With RPBE in SIESTA 5.4.2, the net spin moment per atom and density of states near the Fermi level were calculated for 10 crystals that contain chromium. The results are listed in the table. Before these calculations, the structures had been relaxed with PBE. The mean atomic mass is not a result of the calculations. It follows from the formula.

| crystal | structure | mean atomic mass (u) | net moment per atom (μB) | DOS within 0.2 eV of the Fermi level (states/eV per atom) |
|---|---|---|---|---|
| Cr2AsP | P-6m2 | 52.5 | 1.18 | 0.6 |
| VCrO3 | R-3 | 30.2 | 0.20 | 0.5 |
| MnCrO3 | R-3 | 31.0 | 0.20 | 0.6 |
| LaCrSO2 | P4/mmm | 51.0 | 0.60 | 0.3 |
| Hf2CrN3 | P-3m1 | 75.2 | 0.34 | 0.3 |
| Cr6CoRuN2 | P4/mmm | 50.0 | 0.16 | 1.3 |
| CrAu4 | I4/m | 168.0 | 0.81 | 0.4 |
| ZrTi3CrN5 | I4mm | 35.7 | 0.24 | 0.4 |
| Nb3Cr2N5 | C2/m | 45.3 | 0.54 | 0.5 |
| Cr3Se4 | C2/m | 67.4 | 1.43 | 0.3 |

Crystals with a higher mean atomic mass mostly have a larger net spin moment per atom as well. This is a tendency, not a strict rule. One exception is Hf2CrN3 compared with Cr2AsP: Hf2CrN3 has the higher mean atomic mass of the two (75.2 u against 52.5 u), yet its net spin moment per atom is smaller (0.34 μB against 1.18 μB). Of these crystals, 4 contain nitrogen. Their mean net spin moment per atom is 0.32 μB. For the others, it is 0.74 μB.